**Crystals of two elements: minimum direct gaps**

We calculated the minimum direct gaps for 13 crystals of two elements, using PBE0 in the unnamed code, and collected the results in the table that follows. All crystal structures had been relaxed with PBE before these calculations were run. Unlike the other columns, the mean atomic mass follows from the formula alone.

| crystal | minimum direct gap (eV) | mean atomic mass (u) |
|---|---|---|
| WSi2 (P6_422) | 1.76 | 80 |
| CdS (P6_3mc) | 2.71 | 72 |
| La2O3 (Ia-3) | 5.80 | 65 |
| RbCl (rock salt) | 6.86 | 60 |
| Sn3N4 (P31c) | 2.01 | 59 |
| ZnS (P6_3mc) | 3.92 | 49 |
| KCl (rock salt) | 7.09 | 37 |
| ScN (rock salt) | 2.70 | 29 |
| NaCl (rock salt) | 7.09 | 29 |
| LiCl (rock salt) | 8.37 | 21 |
| Al2O3 (C2/m) | 7.30 | 20 |
| Si3N4 (P31c) | 6.90 | 20 |
| SiO2 (rutile) | 7.87 | 20 |

Of all the crystals here, the minimum direct gap is largest for LiCl (8.37 eV) and smallest for WSi2 (1.76 eV). If you sort by minimum direct gap, the mean atomic masses tend to drop as you go, so a larger minimum direct gap mostly goes with a lower mean atomic mass. Compare RbCl with ScN. The minimum direct gap is larger for RbCl (6.86 eV against 2.70 eV), but the mean atomic mass of RbCl is higher (60 u against 29 u). Another exception shows up when you put CdS next to Sn3N4. The minimum direct gap of CdS is larger, 2.71 eV to 2.01 eV, while its mean atomic mass is higher, 72 u to 59 u. With minimum direct gaps of 2.71 eV and 2.70 eV, CdS and ScN are practically level, while their mean atomic masses, 72 u and 29 u, differ clearly. If you split the table, the 4 crystals that contain chlorine come to a mean minimum direct gap of 7.35 eV, and the rest to 4.55 eV.